This table contains calculated change in volume per atom and distance to the site's neighbours for 7 gold-doped crystals. Method: BEEF-vdW. Code: VASP 6.6.1.

```json
[
  {"crystal": "PtSn2", "crystal structure": "fluorite", "defect": "Au-doped, cell of 24 atoms", "change in volume (%)": 1.65, "mean distance to neighbours (Å)": 2.932},
  {"crystal": "Ti", "crystal structure": "hcp", "defect": "Au-doped, cell of 36 atoms", "change in volume (%)": -0.03, "mean distance to neighbours (Å)": 2.913},
  {"crystal": "CuPt7", "crystal structure": "Fm-3m", "defect": "Au-doped, cell of 32 atoms", "change in volume (%)": 0.56, "mean distance to neighbours (Å)": 2.824},
  {"crystal": "Fe", "crystal structure": "fcc", "defect": "Au-doped, cell of 27 atoms", "change in volume (%)": 1.84, "mean distance to neighbours (Å)": 2.631},
  {"crystal": "Co5NiS8", "crystal structure": "F-43m", "defect": "Au-doped, cell of 56 atoms", "change in volume (%)": 1.55, "mean distance to neighbours (Å)": 2.389},
  {"crystal": "GaN", "crystal structure": "zinc blende", "defect": "Au-doped, cell of 32 atoms", "change in volume (%)": 2.16, "mean distance to neighbours (Å)": 2.218},
  {"crystal": "PtN2", "crystal structure": "Pa-3", "defect": "Au-doped, cell of 24 atoms", "change in volume (%)": 2.51, "mean distance to neighbours (Å)": 2.197}
]
```

Crystals with a larger change in volume per atom tend to have a smaller distance to the site's neighbours. A deviation: Au-doped PtSn2 has change in volume per atom 1.65 % and distance to the site's neighbours 2.932 Å, while Au-doped CuPt7 has change in volume per atom 0.56 % and distance to the site's neighbours 2.824 Å. Although the change in volume per atom of Au-doped PtSn2 is larger, its distance to the site's neighbours is larger. Au-doped PtN2 has the largest change in volume per atom in the table, 2.51 %. The smallest is that of Au-doped Ti, -0.03 %.